## Computed maximum zone-centre phonon frequency without LO shift, elastic constant C33 and elastic constant C12 of crystals of space group P4/mmm

For 8 crystals of space group P4/mmm, the maximum zone-centre phonon frequency without LO shift, elastic constant C33 and elastic constant C12 given here were computed at the PET-OMAD-S level using UPET 0.3.1.

```
crystal     max. phonon at Γ, no LO shift (cm⁻¹)  C33 (GPa)  C12 (GPa)
TaNbC2                                       606      602.9     264.64
MgZnAg6                                      233      131.4      83.21
Cs2InAuBr6                                   196       46.0      16.78
Zr2CN                                        547      502.0     170.52
TiAgIr2                                      224      359.8     165.45
La6MgIn                                      173       50.1      27.93
NaLiSc2Te4                                   262      139.0      15.45
Ti2TaRu3                                     331      342.3     131.92
```

- In general, the elastic constant C33 rises with the maximum zone-centre phonon frequency without LO shift, though not in every case.
- NaLiSc2Te4 and TiAgIr2 run counter to this tendency. NaLiSc2Te4 has the higher maximum zone-centre phonon frequency without LO shift of the two, 262 cm⁻¹ against 224 cm⁻¹, but a lower elastic constant C33, 139.0 GPa against 359.8 GPa.
- Of all entries, TaNbC2 shows the highest maximum zone-centre phonon frequency without LO shift (606 cm⁻¹). At the other end stands La6MgIn, with 173 cm⁻¹.